The following 16 crystals of space group Pm were calculated with MACE-MPA-0 in MACE 0.3.16. The table gives their mean nearest-neighbour distance and maximum zone-centre phonon frequency without LO shift.

| crystal | mean nearest-neighbour distance (Å) | max. phonon at Γ, no LO shift (cm⁻¹) |
|---|---|---|
| Cu2H2SO | 1.48 | 3471.40 |
| Mn3Ni3Sn2 | 2.57 | 235.14 |
| Ti3WSi4 | 2.45 | 424.61 |
| ZrSi5N8 | 1.76 | 937.56 |
| Mg3CdO4 | 2.01 | 544.94 |
| Al3InO6 | 1.85 | 903.73 |
| TaBiP2O10 | 1.72 | 1189.37 |
| Al2In4Sb2PN3 | 2.27 | 615.44 |
| TiFe3B4 | 1.97 | 727.20 |
| Ta3VO10 | 1.91 | 897.02 |
| BaSrZr2O6 | 2.24 | 746.71 |
| MnFe2Ni6Pd3 | 2.53 | 248.28 |
| Si2Ge3SnP8 | 2.31 | 494.29 |
| NaAgH2O2 | 1.47 | 3668.10 |
| CuAg2Sn | 2.84 | 151.95 |
| CoCuSiGe | 2.32 | 347.61 |

As a rule, the maximum zone-centre phonon frequency without LO shift falls as the mean nearest-neighbour distance rises, although individual crystals deviate. One exception is Ti3WSi4 compared with CoCuSiGe. Its mean nearest-neighbour distance of 2.45 Å exceeds the 2.32 Å of CoCuSiGe, while its maximum zone-centre phonon frequency without LO shift of 424.61 cm⁻¹ is higher than the 347.61 cm⁻¹ of CoCuSiGe.

Across the table, NaAgH2O2 is at the top end of the maximum zone-centre phonon frequency without LO shift range with 3668.10 cm⁻¹, and CuAg2Sn is at the bottom end with 151.95 cm⁻¹. Of the crystals listed, 7 contain oxygen. Their mean maximum zone-centre phonon frequency without LO shift is 1631.61 cm⁻¹, while the others average 464.68 cm⁻¹.